**Crystals of two elements: calculated maximum atomic spin moment and density**

Calculations with rSCAN in VASP give the maximum atomic spin moment and density listed below for 8 crystals of two elements.

```
crystal   structure  max. spin moment of an atom (μB)  density (g/cm³)
CoO       rock salt                             2.686              6.7
FeCo           Pmm2                             2.893              8.5
InFe3    Cu3Au type                             2.694              8.5
FeAg         P4/mmm                             3.102              9.1
VRh       CsCl type                             1.579              9.2
InNi3    Cu3Au type                             0.327              9.6
CoPd3    Cu3Au type                             2.237             11.2
MnAu2        I4/mmm                             4.110             14.8
```

The density is highest for MnAu2, at 14.8 g/cm³, and lowest for CoO, at 6.7 g/cm³. The maximum atomic spin moment and the density show no clear relation in this table.